Using UPET 0.3.1 at the PET-MAD-S 1.6+D3(BJ) level, I obtained the shear modulus, volume per atom, density and Poisson's ratio of 18 crystals that contain gallium, as listed below.

```json
[
  {"crystal": "Ga6In6Sb9AsP2 (P1)", "shear modulus (GPa)": 27.09, "volume per atom (Å³)": 29.2, "density (g/cm³)": 5.54, "Poisson's ratio": 0.275},
  {"crystal": "Al2Ga2InN5 (Cm)", "shear modulus (GPa)": 105.39, "volume per atom (Å³)": 11.6, "density (g/cm³)": 5.41, "Poisson's ratio": 0.266},
  {"crystal": "Ga2In2TeSe3 (Pm)", "shear modulus (GPa)": 15.92, "volume per atom (Å³)": 28.3, "density (g/cm³)": 5.38, "Poisson's ratio": 0.250},
  {"crystal": "AlGa4Sb5 (I-4)", "shear modulus (GPa)": 28.05, "volume per atom (Å³)": 28.6, "density (g/cm³)": 5.32, "Poisson's ratio": 0.270},
  {"crystal": "Al3GaIn2N6 (P31c)", "shear modulus (GPa)": 94.91, "volume per atom (Å³)": 12.1, "density (g/cm³)": 5.32, "Poisson's ratio": 0.283},
  {"crystal": "Ga2In4Se5S (Cm)", "shear modulus (GPa)": 17.37, "volume per atom (Å³)": 27.0, "density (g/cm³)": 5.25, "Poisson's ratio": 0.262},
  {"crystal": "Al2Ga2InSb5 (Cm)", "shear modulus (GPa)": 25.80, "volume per atom (Å³)": 29.8, "density (g/cm³)": 5.11, "Poisson's ratio": 0.279},
  {"crystal": "Ga4Se3S (P-6m2)", "shear modulus (GPa)": 21.28, "volume per atom (Å³)": 23.6, "density (g/cm³)": 4.83, "Poisson's ratio": 0.254},
  {"crystal": "Al2Ga2InAs5 (Cm)", "shear modulus (GPa)": 37.20, "volume per atom (Å³)": 23.5, "density (g/cm³)": 4.82, "Poisson's ratio": 0.261},
  {"crystal": "Al4GaInN6 (P1)", "shear modulus (GPa)": 112.06, "volume per atom (Å³)": 11.2, "density (g/cm³)": 4.64, "Poisson's ratio": 0.258},
  {"crystal": "Ga2SeS (P-6m2)", "shear modulus (GPa)": 21.42, "volume per atom (Å³)": 22.8, "density (g/cm³)": 4.56, "Poisson's ratio": 0.251},
  {"crystal": "Ga2SeS (Cm)", "shear modulus (GPa)": 20.31, "volume per atom (Å³)": 22.9, "density (g/cm³)": 4.55, "Poisson's ratio": 0.254},
  {"crystal": "Ga2SeS (P6_3mc)", "shear modulus (GPa)": 21.64, "volume per atom (Å³)": 22.9, "density (g/cm³)": 4.55, "Poisson's ratio": 0.252},
  {"crystal": "AlGaIn2S6 (R3)", "shear modulus (GPa)": 32.97, "volume per atom (Å³)": 19.7, "density (g/cm³)": 4.38, "Poisson's ratio": 0.341},
  {"crystal": "AlGa3In3P7 (R3m)", "shear modulus (GPa)": 39.47, "volume per atom (Å³)": 22.3, "density (g/cm³)": 4.25, "Poisson's ratio": 0.275},
  {"crystal": "Ga3InS4 (P3m1)", "shear modulus (GPa)": 21.50, "volume per atom (Å³)": 22.5, "density (g/cm³)": 4.17, "Poisson's ratio": 0.261},
  {"crystal": "Al2Ga2InP5 (Cm)", "shear modulus (GPa)": 44.72, "volume per atom (Å³)": 21.0, "density (g/cm³)": 3.66, "Poisson's ratio": 0.261},
  {"crystal": "GaAlP2 (P3m1)", "shear modulus (GPa)": 49.42, "volume per atom (Å³)": 20.1, "density (g/cm³)": 3.27, "Poisson's ratio": 0.252}
]
```

In most cases, the crystal with the higher shear modulus has the smaller volume per atom. One counterexample is Ga6In6Sb9AsP2 compared with Ga2SeS (Cm). Its shear modulus is higher (27.09 GPa versus 20.31 GPa), while its volume per atom is larger (29.2 Å³ versus 22.9 Å³). In the series Al2Ga2InN5 105.39 GPa, Al2Ga2InP5 44.72 GPa, Al2Ga2InAs5 37.20 GPa, Al2Ga2InSb5 25.80 GPa, one element moves down its group and the shear modulus decreases every time.